Sheets that contain sulfur: electron affinity, ionisation energy and band gap

We calculated the electron affinity, ionisation energy and band gap of 9 sheets that contain sulfur with optB86b-vdW, using VASP 6.6.1. The results are collected in the table. We did not relax the structures again. They had been relaxed earlier with PBE+D3(BJ).

| crystal | form | electron affinity (eV) | ionisation energy (eV) | band gap (eV) |
|---|---|---|---|---|
| MgAu2SiS4 | 2 layers | 3.72 | 5.470 | 1.75 |
| GaS | 3 layers | 4.09 | 5.978 | 1.89 |
| WMoS4 | single layer | 4.17 | 5.965 | 1.80 |
| MoS2 | parallel, S over S | 4.31 | 5.855 | 1.54 |
| Bi2S2O | 2 layers | 4.55 | 5.177 | 0.65 |
| InS | 3 layers | 4.96 | 6.130 | 1.17 |
| PtSnS4 | 2 layers | 5.02 | 6.238 | 1.22 |
| SnS2 | 3 layers | 5.38 | 6.796 | 1.42 |
| HfS2 | 5 layers | 5.40 | 6.385 | 0.98 |

The largest band gap in the table was found for GaS, at 1.89 eV. The smallest band gap was that of Bi2S2O, at 0.65 eV. As a tendency, a larger electron affinity went with a smaller band gap in this table. An exception to this was found in SnS2 compared with Bi2S2O: 5.38 eV against 4.55 eV for the electron affinity, which is larger for SnS2, but 1.42 eV against 0.65 eV for the band gap, which is larger for SnS2.